# Crystals that contain silicon: volume per atom and estimated Vickers hardness

The table lists 9 crystals that contain silicon. For each crystal it gives the volume per atom and estimated Vickers hardness. All values were calculated with Tersoff in LAMMPS 22 Jul 2025.

| crystal | volume per atom (Å³) | estimated Vickers hardness (GPa) |
|---|---|---|
| SiGe11 (Cm) | 22.4 | 8.73 |
| SiGe9 (I-4m2) | 22.3 | 8.72 |
| Si3Ge7 (R3m) | 21.8 | 8.61 |
| SiGe (Pmm2) | 21.3 | 8.43 |
| Si9Ge5 (Cm) | 20.9 | 8.33 |
| Si7Ge3 (Imm2) | 20.8 | 8.26 |
| Si7Ge3 (Cm) | 20.8 | 8.20 |
| Si9Ge (Cm) | 20.3 | 7.96 |
| Si13Ge (R3m) | 20.2 | 7.91 |

The estimated Vickers hardness mostly grows with the volume per atom. A few crystals may break this pattern.